Computed mean nearest-neighbour distance, density and band gap for crystals of space group P-4

The table lists the calculated mean nearest-neighbour distance, density and band gap of 8 crystals of space group P-4, obtained at the PBE level with the unnamed code.

```
crystal    mean nearest-neighbour distance (Å)  density (g/cm³)  band gap (eV)
NaLiI6O16                                 1.89              4.4           3.10
Pd8PI                                     2.41             10.1           0.00
Pt8PI                                     2.44             16.9           0.00
LiI3O8                                    1.88              4.6           3.04
GaCuSeS                                   2.36              4.9           0.35
ZnGeAsP                                   2.41              4.6           0.56
NaI3O8                                    1.90              4.3           3.20
Ni8PI                                     2.22              8.2           0.00
```

The density and the band gap tended to move in opposite directions in this table.